The table below lists the density of states near the Fermi level, mean nearest-neighbour distance and surface energy of 9 films that contain nickel, calculated with PBEsol in VASP.

| crystal | crystal structure | film | DOS within 0.2 eV of the Fermi level (states/eV per atom) | mean nearest-neighbour distance (Å) | surface energy (J/m²) |
|---|---|---|---|---|---|
| TiNiSi(100) | Pnma | 12.2 Å | 0.568 | 2.36 | 2.949 |
| Ni4Pd(001) | C2/m | 10.6 Å | 1.747 | 2.43 | 2.771 |
| Fe3Ni2(100) | C2/m | 11.3 Å | 1.028 | 2.36 | 2.453 |
| FeNi3(111) | Cu3Au type | 8.1 Å | 0.846 | 2.41 | 2.368 |
| LaNi2B2C(100) | I4/mmm | 7.5 Å | 0.361 | 1.85 | 1.912 |
| Al3CoNi2(100) | Cmmm | 6.1 Å | 0.502 | 2.42 | 1.894 |
| Co2NiSi6(11-20) | P-3m1 | 7.5 Å | 0.526 | 2.29 | 1.847 |
| NiSi(100) | Pmmn | 8.9 Å | 0.397 | 2.30 | 1.801 |
| CoNi2Si6(11-20) | P-3m1 | 3.8 Å | 0.426 | 2.28 | 1.646 |

- Among these crystals, the largest mean nearest-neighbour distance belongs to Ni4Pd(001), at 2.43 Å, and the smallest to LaNi2B2C(100), at 1.85 Å.
- On the whole, the density of states near the Fermi level follows the mean nearest-neighbour distance, with a larger mean nearest-neighbour distance usually accompanied by a higher density of states near the Fermi level.
- Compared with Fe3Ni2(100), Al3CoNi2(100) has the larger mean nearest-neighbour distance (2.42 Å against 2.36 Å), but its density of states near the Fermi level, 0.502 states/eV per atom, is lower than the 1.028 states/eV per atom of Fe3Ni2(100).
- For Ni4Pd(001) and FeNi3(111), the mean nearest-neighbour distance is nearly identical (2.43 Å, 2.41 Å), while the density of states near the Fermi level is 1.747 states/eV per atom and 0.846 states/eV per atom respectively.